### Volume per atom and density computed for a set of crystals of two elements

This table gives computed volume per atom and density for 10 crystals of two elements. The calculations used AM05 as implemented in SIESTA.

| crystal | volume per atom (Å³) | density (g/cm³) |
|---|---|---|
| TiO2 (I4_1/amd) | 11.46 | 3.9 |
| TiRh (CsCl type) | 14.45 | 8.7 |
| LiCl (rock salt) | 16.87 | 2.1 |
| Li2Se (antifluorite) | 18.05 | 2.8 |
| KF (rock salt) | 19.07 | 2.5 |
| GaP (wurtzite) | 20.24 | 4.1 |
| CdS (zinc blende) | 22.31 | 5.4 |
| SnAs (rock salt) | 24.18 | 6.6 |
| SnSe (Pnma) | 27.03 | 6.1 |
| SrCl2 (fluorite) | 28.30 | 3.1 |

No systematic dependence of the volume per atom on the density appears in these data. The relation used is simple. Density equals the mean atomic mass divided by the volume per atom. In units of u and Å³, the result times 1.6605 is in g/cm³. At 8.7 g/cm³, TiRh shows the highest density of the set. LiCl shows the lowest, with 2.1 g/cm³.